Bismuth-doped crystals that contain germanium, calculated substitution energy and change in volume per atom

I calculated the substitution energy and change in volume per atom for 9 bismuth-doped crystals that contain germanium with MACE-MPA-0, using MACE 0.3.16, and list the results below.

| crystal | crystal structure | defect | substitution energy (eV) | change in volume (%) |
|---|---|---|---|---|
| Si2GeSn | P-4m2 | Bi-doped, +2% biaxial strain in the (001) plane, cell of 32 atoms | 0.70 | 0.333 |
| SiGe4Sn | P2_1 | Bi-doped, cell of 36 atoms | 0.51 | 0.372 |
| Si3Ge5Sn2 | R3m | Bi-doped, cell of 30 atoms | 0.57 | 0.643 |
| Si3GeC2 | I-4m2 | Bi-doped, cell of 30 atoms | 3.97 | 4.972 |
| Si6GeC5 | Cm | Bi-doped, cell of 48 atoms | 2.88 | 1.665 |
| SiGe | Imm2 | Bi-doped, cell of 32 atoms | 0.80 | 0.369 |
| Si11Ge | P3m1 | Bi-doped, cell of 48 atoms | 1.30 | 1.121 |
| Zr2SiGeO8 | I-4 | Bi-doped, cell of 24 atoms | 7.73 | 3.173 |
| Ru4Si3Ge | R3 | Bi-doped, cell of 32 atoms | 3.18 | 3.312 |

Bi-doped Zr2SiGeO8 has the highest substitution energy in the table, at 7.73 eV, and Bi-doped SiGe4Sn the lowest, at 0.51 eV. I see a general tendency for change in volume per atom and substitution energy to increase together. Bi-doped SiGe4Sn goes against this. Its change in volume per atom is larger than that of Bi-doped Si2GeSn (0.372 % against 0.333 %), yet its substitution energy is lower (0.51 eV against 0.70 eV). Another case I noted: the change in volume per atom of Bi-doped Si3Ge5Sn2 is larger than that of Bi-doped SiGe (0.643 % and 0.369 %), while its substitution energy, at 0.57 eV, is lower than the 0.80 eV I obtained for Bi-doped SiGe. Taking only the 3 crystals that contain tin, the mean substitution energy is 0.59 eV, compared with 3.31 eV for all other entries. All defects here are neutral. Their energies refer to atoms exchanged with the pure elements.